Calculations with MACE-MPA-0 in MACE provided the minimum optical phonon frequency and density of the 9 crystals of space group I4/m listed here.

```
crystal    min. optical phonon at Γ (cm⁻¹)  density (g/cm³)
Ca2LaTaO6                           −191.7              5.5
Ca2NbBiO6                           −189.8              5.4
Sr2LaNbO6                           −128.6              5.3
Ca2TiTaO6                           −127.1              5.5
Sr2PtWO6                            −126.3              7.6
NbSnPb2O6                            −86.2              8.6
Sr2ZrNbO6                            −72.8              5.4
Sr2ScNbO6                            −63.7              5.0
Sr2RuGeO6                             27.6              6.1
```

The minimum optical phonon frequency does not follow the density in any clear way here. Ca2LaTaO6 and Sr2ZrNbO6 have almost the same density (5.5 g/cm³ and 5.4 g/cm³) but clearly different minimum optical phonon frequency (−191.7 cm⁻¹ and −72.8 cm⁻¹). The density ranges from 5.0 g/cm³ for Sr2ScNbO6 to 8.6 g/cm³ for NbSnPb2O6. Negative entries in the phonon table denote imaginary frequencies. Their presence indicates that the structure is not stable in this form.